The table lists density and volume per atom for 10 crystals of space group P6_3/mmc, calculated with PBE in VASP. The mean atomic mass is derived from the formula alone.

| crystal | mean atomic mass (u) | density (g/cm³) | volume per atom (Å³) |
|---|---|---|---|
| WPb3 | 201.4 | 12.95 | 25.8 |
| VHg2 | 150.7 | 12.76 | 19.6 |
| Hf3Be | 136.1 | 11.94 | 18.9 |
| Te3Se | 115.4 | 6.66 | 28.8 |
| Sb3S | 99.3 | 6.58 | 25.1 |
| Sc3W | 79.7 | 6.39 | 20.7 |
| Mo3H | 72.2 | 9.18 | 13.1 |
| Mg2Zn3O | 43.5 | 4.87 | 14.8 |
| Cr3O | 43.0 | 6.58 | 10.8 |
| H | 1.0 | 0.10 | 16.1 |

Of all entries, Te3Se has the largest volume per atom (28.8 Å³) and Cr3O the smallest (10.8 Å³). A higher mean atomic mass tends to go with a larger volume per atom. Against this tendency, the mean atomic mass of VHg2 exceeds that of Te3Se (150.7 u against 115.4 u), while its volume per atom is smaller: 19.6 Å³ against 28.8 Å³. Hf3Be likewise runs against the trend. Its mean atomic mass of 136.1 u is higher than the 99.3 u of Sb3S, while its volume per atom of 18.9 Å³ is smaller than the 25.1 Å³ of Sb3S.